The table lists transverse speed of sound, electron mean free path at 300 K and bulk modulus for 12 crystals with the Heusler structure, calculated with PBEsol in the unnamed plane-wave code.

<table>
<tr><th>crystal</th><th>transverse speed of sound (km/s)</th><th>electron mean free path at 300 K (nm)</th><th>bulk modulus (GPa)</th></tr>
<tr><td>TiNbMo2</td><td>2.3</td><td>5.23</td><td>208</td></tr>
<tr><td>PtWGe2</td><td>2.3</td><td>12.39</td><td>204</td></tr>
<tr><td>Al2CoCu</td><td>3.4</td><td>10.65</td><td>162</td></tr>
<tr><td>AlGaCo2</td><td>3.5</td><td>40.13</td><td>199</td></tr>
<tr><td>Li2TiAl</td><td>4.4</td><td>3.42</td><td>62</td></tr>
<tr><td>YInCu2</td><td>2.3</td><td>9.27</td><td>98</td></tr>
<tr><td>Al2NiRu</td><td>3.6</td><td>25.87</td><td>196</td></tr>
<tr><td>TiAlNi2</td><td>3.3</td><td>2.39</td><td>181</td></tr>
<tr><td>Al2NiAg</td><td>2.5</td><td>16.63</td><td>142</td></tr>
<tr><td>TiTaRu2</td><td>2.6</td><td>4.19</td><td>255</td></tr>
<tr><td>Ta2IrW</td><td>2.5</td><td>3.74</td><td>280</td></tr>
<tr><td>MgScCu2</td><td>2.8</td><td>6.68</td><td>89</td></tr>
</table>

Electron mean free path at 300 K is longest for AlGaCo2 (40.13 nm) and shortest for TiAlNi2 (2.39 nm). In this set, electron mean free path at 300 K does not follow transverse speed of sound in any clear way.